This table covers 14 crystals of space group R3. Its columns give the band gap and formation energy, computed with PBE using Quantum ESPRESSO. Keep in mind that the mean atomic mass is not computed. It is fixed by the formula.

| crystal | band gap (eV) | mean atomic mass (u) | formation energy (eV/atom) |
|---|---|---|---|
| Al3GaO6 | 4.564 | 24.67 | -2.69 |
| LuAl6GaO12 | 4.643 | 29.93 | -2.87 |
| AlGa2N3 | 2.421 | 34.74 | -0.76 |
| ScGa3O6 | 3.106 | 35.01 | -2.18 |
| LaSc2AlO6 | 4.214 | 35.18 | -3.26 |
| ScAl2Ga2In3O12 | 2.519 | 38.74 | -2.15 |
| Co3NiSi4 | 0.000 | 43.48 | -0.54 |
| Al2RuBiO6 | 0.000 | 46.00 | -1.80 |
| LaLuAl2O6 | 5.105 | 46.38 | -3.26 |
| Co3PdSi4 | 0.000 | 49.44 | -0.46 |
| Co3PtSi4 | 0.000 | 60.53 | -0.48 |
| LiTa2AuO6 | 1.493 | 66.18 | -2.17 |
| Ru8Si7Ge | 0.203 | 67.36 | -0.58 |
| Ta2PbO6 | 3.080 | 73.90 | -2.53 |

Look at Co3NiSi4 -0.54 eV/atom, Co3PdSi4 -0.46 eV/atom, Co3PtSi4 -0.48 eV/atom. Only one element changes, going down a group. The formation energy shows no steady direction. Now compare the band gap with the formation energy. Crystals whose band gap is larger mostly have a lower formation energy. This is a tendency, not a strict rule.

Compare Ru8Si7Ge with Al2RuBiO6. The band gap is 0.203 eV for Ru8Si7Ge and 0.000 eV for Al2RuBiO6. The formation energy is -0.58 eV/atom for Ru8Si7Ge and -1.80 eV/atom for Al2RuBiO6. So here the trend breaks, since the formation energy of Ru8Si7Ge is higher. Now split the table. 9 crystals contain oxygen. Their mean formation energy is -2.55 eV/atom. The others average -0.56 eV/atom. One caveat: these calculations say nothing about whether each crystal can be made. Some are only known on paper.